This table holds calculated bulk modulus and Debye temperature for 8 crystals of space group P2_13. The method was PET-OMat-S, run in UPET 0.3.1.

| crystal | bulk modulus (GPa) | elastic Debye temperature (K) |
|---|---|---|
| BaPtBi | 47.0 | 111.3 |
| AuSnSb | 72.3 | 146.9 |
| NiSi | 179.5 | 375.2 |
| AlPt | 183.2 | 330.3 |
| RuSi | 191.6 | 460.5 |
| RhSi | 212.4 | 447.3 |
| CoSi | 217.9 | 625.3 |
| FeSi | 218.0 | 692.9 |

The highest bulk modulus belongs to FeSi, with 218.0 GPa. The lowest bulk modulus belongs to BaPtBi, with 47.0 GPa. On the whole, a crystal with a higher bulk modulus also has a higher Debye temperature. This is a tendency, not a law. Compare AlPt and NiSi. AlPt has the higher bulk modulus, 183.2 GPa against 179.5 GPa. But its Debye temperature, 330.3 K, is lower than the 375.2 K of NiSi.